# Computed formation energies of crystals of space group R3m that contain antimony

Using r2SCAN within GPAW, we calculated the formation energies of 13 crystals of space group R3m that contain antimony. The results are collected in the table. The mean atomic mass is fixed by the chemical formula and therefore does not depend on the calculations.

```json
[
  {"crystal": "FeSbO3", "formation energy (eV/atom)": -1.4619, "mean atomic mass (u)": 45},
  {"crystal": "ScCdSbS", "formation energy (eV/atom)": -0.7836, "mean atomic mass (u)": 78},
  {"crystal": "MgZrNi2Sb2", "formation energy (eV/atom)": -0.6846, "mean atomic mass (u)": 79},
  {"crystal": "AlCdSbS", "formation energy (eV/atom)": -0.5951, "mean atomic mass (u)": 73},
  {"crystal": "AlHgSbS", "formation energy (eV/atom)": -0.3961, "mean atomic mass (u)": 95},
  {"crystal": "AgSbSeS", "formation energy (eV/atom)": -0.1211, "mean atomic mass (u)": 85},
  {"crystal": "CuSbS2", "formation energy (eV/atom)": -0.0565, "mean atomic mass (u)": 62},
  {"crystal": "Nb2Cd3SbP3", "formation energy (eV/atom)": -0.0514, "mean atomic mass (u)": 82},
  {"crystal": "CuSbSe2", "formation energy (eV/atom)": -0.0115, "mean atomic mass (u)": 86},
  {"crystal": "BiSb6As", "formation energy (eV/atom)": 0.0179, "mean atomic mass (u)": 127},
  {"crystal": "BiSbTe3", "formation energy (eV/atom)": 0.0390, "mean atomic mass (u)": 143},
  {"crystal": "CuSbTe2", "formation energy (eV/atom)": 0.0938, "mean atomic mass (u)": 110},
  {"crystal": "GaBSb2", "formation energy (eV/atom)": 0.2086, "mean atomic mass (u)": 81}
]
```

In general, the formation energy is higher where the mean atomic mass is higher, although the relation is not strict. One departure from the trend concerns AlHgSbS and GaBSb2: the mean atomic mass of AlHgSbS is higher (95 u versus 81 u), yet its formation energy (-0.3961 eV/atom) is lower than that of GaBSb2 (0.2086 eV/atom). A comparable exception arises for MgZrNi2Sb2 and CuSbS2. The higher mean atomic mass belongs to MgZrNi2Sb2 (79 u, compared with 62 u for CuSbS2), but the formation energy of MgZrNi2Sb2, -0.6846 eV/atom, is lower than that of CuSbS2, -0.0565 eV/atom. Of all entries, GaBSb2 shows the highest formation energy, 0.2086 eV/atom, whereas the formation energy of FeSbO3, -1.4619 eV/atom, is the lowest.